The maximum atomic spin moment, Fermi velocity and mean nearest-neighbour distance tabulated here were calculated for 17 crystals of space group R-3m. The calculations used PBEsol and were run in VASP 6.6.1.

```
crystal,max. spin moment of an atom (μB),mean Fermi velocity (×10⁵ m/s),mean nearest-neighbour distance (Å)
Gd2C,7.0,2.8,2.4692
Gd2SeS,6.7,3.0,2.7869
Cr2SbCl,3.7,3.4,2.7136
Mn2TeS,3.7,2.2,2.5298
MnPd,3.6,4.6,2.6580
MnZnTe2,3.6,4.9,2.7823
Fe2SO,2.9,2.2,2.1798
FeCoS2,2.9,1.9,2.3157
Fe2NiPt,2.7,3.5,2.5147
Fe2SbBr,2.4,2.0,2.6431
TiCrN2,2.2,5.0,2.0601
ScMnC2,2.0,3.6,2.0971
CoNi2Ru,1.7,2.8,2.4754
AlCoNi2,1.6,2.9,2.4603
ScVAs2,1.6,2.1,2.5733
NiRh,0.6,3.1,2.5591
TaVS2,0.1,3.2,2.4621
```

- Of the crystals listed, TiCrN2 has the highest Fermi velocity, at 5.0 ×10⁵ m/s, and FeCoS2 the lowest Fermi velocity, at 1.9 ×10⁵ m/s.
- Within this set, knowing the mean nearest-neighbour distance of a crystal says little about its Fermi velocity.
- A mean Fermi velocity of 2.4 ×10⁵ m/s is found for the 4 crystals that contain iron, and one of 3.4 ×10⁵ m/s for those that do not.
- Gd2SeS and MnZnTe2 are practically level in mean nearest-neighbour distance, with 2.7869 Å and 2.7823 Å, yet their Fermi velocity differs clearly, being 3.0 ×10⁵ m/s for the former and 4.9 ×10⁵ m/s for the latter.